# Mean nearest-neighbour distance and band gap for a set of single layers that contain selenium

Here you will find 9 single layers that contain selenium, each with its mean nearest-neighbour distance and band gap. None of these values are measured. They come from rSCAN calculations run in VASP 6.6.1.

```
crystal      mean nearest-neighbour distance (Å)  band gap (eV)
GeSe                                      2.5385            2.6
SnSe                                      2.7162            2.5
PbSe                                      2.7935            2.3
Sc3BiTe3Se3                               2.7519            1.4
SnSeS                                     2.6240            1.2
InBiTe2Se                                 2.9636            1.0
SbAsTe2Se                                 2.8631            0.7
In3BiTe3Se3                               2.7775            0.4
GaSbTe2Se                                 2.8206            0.0
```

As a rule, the mean nearest-neighbour distance is smaller where the band gap is larger. This is a tendency, not a strict law. PbSe and SnSeS are an example where the tendency fails: the band gap of PbSe is larger (2.3 eV against 1.2 eV), and still its mean nearest-neighbour distance, 2.7935 Å, is larger than the 2.6240 Å found for SnSeS. On average, the band gap is 0.7 eV for the 5 crystals that contain tellurium, and 2.1 eV for the rest.